**Maximum zone-centre phonon frequency without LO shift and bulk modulus of crystals of space group Pmm2**

The following table covers 9 crystals of space group Pmm2 and gives their maximum zone-centre phonon frequency without LO shift and bulk modulus as calculated with PET-OMat-S in UPET 0.3.1.

| crystal | max. phonon at Γ, no LO shift (cm⁻¹) | bulk modulus (GPa) |
|---|---|---|
| TiNb3N4 | 665.06 | 299.1 |
| Si5Ge3 | 478.62 | 74.1 |
| TaWMo2P4 | 431.37 | 210.8 |
| Ti2TaVSi4 | 393.21 | 129.7 |
| Ga5InP6 | 370.10 | 72.0 |
| Al4SbAs3 | 364.64 | 62.0 |
| TiNi3Ir3W | 241.86 | 255.1 |
| CoCu2Pt2Rh | 222.79 | 190.9 |
| TaNbPtRu5 | 198.36 | 255.8 |

The maximum zone-centre phonon frequency without LO shift gives no useful indication of the bulk modulus here. TiNb3N4 has the highest maximum zone-centre phonon frequency without LO shift in the table, at 665.06 cm⁻¹, and TaNbPtRu5 the lowest, at 198.36 cm⁻¹.